Calculated with LDA in FLEUR MaX-R8.1, the band gaps of 9 crystals that contain oxygen are summarized in the following table. The crystal structures used here had previously been relaxed with r2SCAN. From the formula alone, the mean atomic mass is fixed, so it is not a computed result.

```
crystal	structure	band gap (eV)	mean atomic mass (u)
BiFeO3	R3m	0.00	63
Cd2Ag3BiO6	C2/m	0.00	71
Zn2SiSnO6	P2_1/c	2.22	37
ScInO3	C2/m	2.80	42
Ba2TiTaO6	Fm-3m	0.00	60
BaZrHfPbO6	I-4	3.24	71
Sr2NbPbO6	P4/mmm	0.00	57
HfTiPb2O6	P4/mmm	1.62	74
TiSnPb2O6	P4/mmm	1.80	68
```

The band gap and the mean atomic mass do not appear to be related in any systematic way here.